**Calculated effective hole mass and effective electron mass for crystals of space group R3**

For 6 crystals of space group R3 we calculated the effective hole mass and effective electron mass with PW91 in GPAW, and the table collects those values. Before these calculations, the crystal structures had already been relaxed with PBEsol. The mean atomic mass is set by the formula alone, and the calculations don't enter into it.

\begin{tabular}{lrrr}
\hline
crystal & hole mass (mₑ) & mean atomic mass (u) & electron mass (mₑ) \\
\hline
AlGaIn2O6 & 1.9 & 42 & 0.23 \\
TaNbAg2O6 & 1.7 & 59 & 0.63 \\
Li2NbBiO6 & 2.1 & 41 & 0.65 \\
NaLiTaNbO6 & 2.8 & 40 & 1.18 \\
Li2TaPO6 & 2.3 & 32 & 1.33 \\
Li4TaNbVBiO12 & 1.9 & 38 & 1.67 \\
\hline
\end{tabular}

Now compare mean atomic mass with effective electron mass: crystals with a higher mean atomic mass mostly have a smaller effective electron mass. Not every crystal fits, though. TaNbAg2O6 has a mean atomic mass of 59 u against 42 u for AlGaIn2O6, but its effective electron mass, at 0.63 mₑ, is larger than the 0.23 mₑ of AlGaIn2O6. The effective electron mass spans from 0.23 mₑ for AlGaIn2O6 up to 1.67 mₑ for Li4TaNbVBiO12.